Calculations with PBEsol in VASP 6.6.1 give the density of states near the Fermi level, distance to the site's neighbours and change in volume per atom listed below for 15 point defects in crystals that contain selenium.

| crystal | crystal structure | defect | DOS within 0.4 eV of the Fermi level (states/eV per atom) | mean distance to neighbours (Å) | change in volume (%) |
|---|---|---|---|---|---|
| Se | Pbam | 6.25% I | 0.485 | 3.06 | 5.741 |
| Cu3AsSe4 | I-42m | Mg-doped, cell of 32 atoms | 0.391 | 2.55 | 2.159 |
| RbSr3AsSe2 | P4/mmm | Te-doped, cell of 28 atoms | 0.228 | 3.31 | 1.644 |
| Cd3SeS2 | I4/mmm | 25% As | 0.324 | 2.77 | 1.536 |
| BeCu2GeSe4 | I-42m | Sb-doped, cell of 32 atoms | 0.228 | 2.51 | 1.264 |
| Bi2SbSe3 | P-3m1 | Pb-doped, cell of 24 atoms | 0.499 | 3.07 | 1.142 |
| Cu3Se2 | P-42_1m | 25% Cl | 0.476 | 2.55 | 0.954 |
| GaCuSe2 | P3m1 | Sn-doped, cell of 36 atoms | 0.161 | 2.90 | 0.945 |
| Sc2ZrAs2Se2 | Pmmm | 25% Sn, +4.5% biaxial strain in the (010) plane | 0.330 | 2.90 | 0.643 |
| Ti3Te2Se2 | Pm | 25% Br | 0.639 | 2.67 | 0.174 |
| Cu3Ag2Se4 | P-43m | Mg-doped, cell of 36 atoms | 0.612 | 2.44 | -0.019 |
| CuRh2Se4 | spinel | 3.12% As | 0.383 | 2.39 | -0.437 |
| PdSbSe | P2_13 | S-doped, cell of 24 atoms | 0.392 | 2.55 | -0.797 |
| TaNbSe8 | P422 | 12.5% S | 0.266 | 2.50 | -2.179 |
| Cr2Se3 | R-3 | 12.5% Co | 0.483 | 2.43 | -4.044 |

Of all crystals listed, Ti3Te2Se2 with 25% Br has the highest density of states near the Fermi level (0.639 states/eV per atom), while Sn-doped GaCuSe2 has the lowest (0.161 states/eV per atom). Within this table, the change in volume per atom and the density of states near the Fermi level appear to be unrelated. For Cu3Se2 with 25% Cl and Sn-doped GaCuSe2, the change in volume per atom is nearly equal (0.954 % and 0.945 %), while the density of states near the Fermi level differs markedly (0.476 states/eV per atom and 0.161 states/eV per atom).